# Defect formation energy and density of states near the Fermi level of point defects in crystals that contain carbon

This data set holds 13 point defects in crystals that contain carbon with their defect formation energy and density of states near the Fermi level, all calculated with PBEsol using GPAW.

```
crystal    crystal structure                                                      defect  defect formation energy (eV)  DOS within 0.4 eV of the Fermi level (states/eV per atom)
Al8C3N4                 R-3m            Al-on-C antisite (6-fold site), cell of 45 atoms                         5.344                                                      0.085
SiC                     Imm2                  Si vacancy (site 2 of 3), cell of 29 atoms                         0.281                                                      0.133
HfTa2C3                 P2/m                  Ta vacancy (site 2 of 3), cell of 23 atoms                         5.527                                                      0.224
Hf3TiNbC5                R3m           Ti-on-Hf antisite (site 1 of 3), cell of 30 atoms                         0.330                                                      0.226
Hf5NbC6                P-3m1                  Hf vacancy (site 3 of 3), cell of 47 atoms                         8.560                                                      0.226
TiC                rock salt                                 C vacancy, cell of 31 atoms                        −0.993                                                      0.228
HfTiC2                  R-3m                                Hf vacancy, cell of 27 atoms                         9.137                                                      0.283
TaNbC2                 P-3m1                                Ta vacancy, cell of 31 atoms                         6.534                                                      0.323
TaSiC2                P6_3mc  Si-on-C antisite (next to 3 Si and 1 Ta), cell of 32 atoms                         1.802                                                      0.325
Hf2InC              P6_3/mmc                         Hf-on-In antisite, cell of 32 atoms                         1.610                                                      0.405
ZrTiSeC                  R3m                           Zr interstitial, cell of 29 atoms                         6.106                                                      0.446
ZrTiInC                P-6m2                           Ti interstitial, cell of 33 atoms                         3.923                                                      0.478
TiCrC2                  R-3m                            C interstitial, cell of 29 atoms                         3.334                                                      0.556
```

- The C interstitial in TiCrC2 came out with the highest density of states near the Fermi level (0.556 states/eV per atom), while the Al-on-C antisite in Al8C3N4 had the lowest (0.085 states/eV per atom).
- No clear connection between the defect formation energy and the density of states near the Fermi level appeared in these data.
- The mean density of states near the Fermi level was 0.369 states/eV per atom for the 6 crystals that contain titanium and 0.246 states/eV per atom for the rest.